### Crystals with the fluorite structure compared by formation energy and lattice parameter a

Computed with MACE-MPA-0+D3(BJ) (MACE): formation energy and lattice parameter a for 6 crystals with the fluorite structure.

```
crystal,formation energy (eV/atom),a (Å)
HfO2,-3.75,5.05
CeO2,-3.68,5.43
ZrO2,-3.53,5.13
TiO2,-3.00,4.80
SiO2,-1.95,4.55
BaH2,-0.58,6.25
```

The largest lattice parameter a belongs to BaH2 (6.25 Å) and the smallest to SiO2 (4.55 Å). Sorting by the formation energy does not sort the lattice parameter a in any clear way. In the series TiO2 4.80 Å, ZrO2 5.13 Å, HfO2 5.05 Å, the lattice parameter a neither rises nor falls all the way.